Results for crystals that contain cobalt: Grüneisen parameter and linear thermal expansion coefficient at 300 K

Below: Grüneisen parameter and linear thermal expansion coefficient at 300 K for 7 crystals that contain cobalt, as calculated with PBEsol in Quantum ESPRESSO. Unlike the other columns, the mean atomic mass followed directly from the formula.

```
crystal,structure,mean atomic mass (u),Grüneisen parameter at 300 K,linear thermal expansion at 300 K (×10⁻⁶/K)
LiCoO2,R-3m,24.5,1.38,11
CoRuSi2,P4/mmm,54.0,2.49,11
CoSi2,fluorite,38.4,1.67,8
CoW2B2,Immm,89.6,1.76,5
NaLi2Co3O6,C2/m,25.8,1.49,12
NaCoO2,R-3m,28.5,1.36,10
CoNiSi4,P4/mmm,38.3,1.65,8
```

The linear thermal expansion coefficient at 300 K ranged from 5 ×10⁻⁶/K for CoW2B2 up to 12 ×10⁻⁶/K for NaLi2Co3O6. Crystals with a larger linear thermal expansion coefficient at 300 K mostly had a lower mean atomic mass. Against this tendency, the mean atomic mass of CoRuSi2 (54.0 u) was higher than that of CoNiSi4 (38.3 u), even though CoRuSi2 had the larger linear thermal expansion coefficient at 300 K (11 ×10⁻⁶/K against 8 ×10⁻⁶/K). For the 3 crystals that contain oxygen, the mean linear thermal expansion coefficient at 300 K came to 11 ×10⁻⁶/K. For the remaining crystals it came to 8 ×10⁻⁶/K.